Here you will find 16 crystals that contain zinc, each with its band gap, formation energy and mean nearest-neighbour distance as calculated in VASP 6.6.1 at the r2SCAN level. Keep in mind that these calculations say nothing about whether each crystal can be made. Some are known only from calculations.

| crystal | structure | band gap (eV) | formation energy (eV/atom) | mean nearest-neighbour distance (Å) |
|---|---|---|---|---|
| TiZnCu2Te4 | Aem2 | 0.00 | -0.3485 | 2.5725 |
| Zn5Hg3SeS7 | P3m1 | 0.63 | -0.6405 | 2.3832 |
| ZnSnO3 | Amm2 | 0.90 | -1.4834 | 1.9682 |
| MgZn3Cd2O6 | P1 | 0.96 | -1.6804 | 2.0031 |
| Zn3CdTe2Se2 | Cmm2 | 1.23 | -0.6600 | 2.5512 |
| ZnP3 | R-3m | 0.00 | 0.0432 | 2.2624 |
| Zn3CdTe3Se | R3m | 1.35 | -0.6028 | 2.5806 |
| ZnCu2Pd | Heusler | 0.00 | -0.1763 | 2.5593 |
| Mg3ZnS4 | R-3m | 2.28 | -1.4220 | 2.5745 |
| Zn4SnS5 | R-3m | 0.00 | -0.5863 | 2.5744 |
| Zn5Te4Se | I-4 | 1.75 | -0.6145 | 2.5565 |
| Zn2CdWO6 | Imm2 | 1.71 | -1.6025 | 1.9384 |
| Mg2Zn2SiSnO8 | C2/m | 2.59 | -2.2992 | 1.8996 |
| ZnCdTe2 | R-3m | 0.00 | -0.2993 | 2.9213 |
| La3Zn2Tl | P-3m1 | 0.00 | -0.3891 | 3.2697 |
| Zn3SnTe4 | P4/mmm | 0.00 | -0.2085 | 2.8398 |

A larger band gap tends to come with a lower formation energy in this table. Zn5Te4Se does not fit this tendency. Its band gap is larger than that of ZnSnO3 (1.75 eV against 0.90 eV), yet its formation energy is higher (-0.6145 eV/atom against -1.4834 eV/atom).

ZnP3 has the highest formation energy in the table, at 0.0432 eV/atom, and Mg2Zn2SiSnO8 the lowest, at -2.2992 eV/atom. The 4 crystals that contain oxygen have a mean formation energy of -1.7664 eV/atom, the others one of -0.4920 eV/atom.